This table lists the band gap and effective electron mass of 10 crystals of three elements, as calculated with EV93 in VASP 6.6.1. The crystal structures had been relaxed with HSE06 before these calculations. Unlike the other columns, the mean atomic mass comes directly from the formula.

```json
[
  {"crystal": "Zn2HgTe3 (P1)", "band gap (eV)": 0.31, "mean atomic mass (u)": 119.0, "electron mass (mₑ)": 0.1},
  {"crystal": "Zn2HgSe3 (P1)", "band gap (eV)": 0.62, "mean atomic mass (u)": 94.7, "electron mass (mₑ)": 0.2},
  {"crystal": "Ba3Lu2O6 (I4/mmm)", "band gap (eV)": 2.94, "mean atomic mass (u)": 78.0, "electron mass (mₑ)": 1.2},
  {"crystal": "Zn2HgS3 (P1)", "band gap (eV)": 1.18, "mean atomic mass (u)": 71.3, "electron mass (mₑ)": 0.2},
  {"crystal": "VAuO3 (R-3)", "band gap (eV)": 0.62, "mean atomic mass (u)": 59.2, "electron mass (mₑ)": 2.4},
  {"crystal": "Sc2TeS2 (Immm)", "band gap (eV)": 1.09, "mean atomic mass (u)": 56.3, "electron mass (mₑ)": 0.9},
  {"crystal": "SiSn3O8 (P3m1)", "band gap (eV)": 2.31, "mean atomic mass (u)": 42.7, "electron mass (mₑ)": 0.4},
  {"crystal": "NbGaO4 (P2/c)", "band gap (eV)": 3.36, "mean atomic mass (u)": 37.8, "electron mass (mₑ)": 1.1},
  {"crystal": "SnSiO4 (P6_3mc)", "band gap (eV)": 3.33, "mean atomic mass (u)": 35.1, "electron mass (mₑ)": 0.5},
  {"crystal": "Si3SnO8 (P3m1)", "band gap (eV)": 3.51, "mean atomic mass (u)": 27.6, "electron mass (mₑ)": 0.7}
]
```

Crystals with a higher mean atomic mass mostly have a smaller band gap. One exception is Ba3Lu2O6: its mean atomic mass is higher than that of Sc2TeS2 (78.0 u against 56.3 u), yet its band gap is larger (2.94 eV against 1.09 eV). With 3.51 eV, Si3SnO8 has the largest band gap listed, while Zn2HgTe3 has the smallest at 0.31 eV. Band gap falls at each step along Zn2HgS3 1.18 eV, Zn2HgSe3 0.62 eV, Zn2HgTe3 0.31 eV, where one element moves down its group.